**Computed defect formation energy and outward shift of the neighbours for point defects in crystals that contain zirconium**

Using SevenNet with SevenNet-0, we computed the defect formation energy and outward shift of the neighbours of 7 point defects in crystals that contain zirconium, and the table reports the results.

| crystal | crystal structure | defect | defect formation energy (eV) | mean outward shift of neighbours (Å) |
|---|---|---|---|---|
| ScZrHg6 | P-6m2 | Zr-on-Hg antisite (site 1 of 2), cell of 24 atoms | -0.15 | -0.022 |
| ZrCoSb | half-Heusler | Co-on-Sb antisite, cell of 24 atoms | 1.97 | 0.004 |
| ZrNbCN | P4/mmm | N-on-C antisite, cell of 32 atoms | -1.30 | 0.034 |
| ZrAlB4 | Pmmm | Zr-on-Al antisite, cell of 24 atoms | -2.98 | 0.009 |
| CaZrNb2O8 | C2 | O vacancy (site 3 of 4), cell of 23 atoms | 5.24 | 0.264 |
| Zr2SiGeO8 | I-4 | Ge-on-Zr antisite (site 2 of 2), cell of 24 atoms | 7.87 | -0.052 |
| Zr3HfO8 | Pmm2 | Zr vacancy (site 1 of 2), cell of 23 atoms | 15.21 | 0.344 |

Sorting the crystals by defect formation energy does not bring any clear order into their outward shifts of the neighbours. Averaged over the 3 crystals that contain oxygen, the defect formation energy is 9.44 eV. For the remaining crystals, the average is -0.61 eV.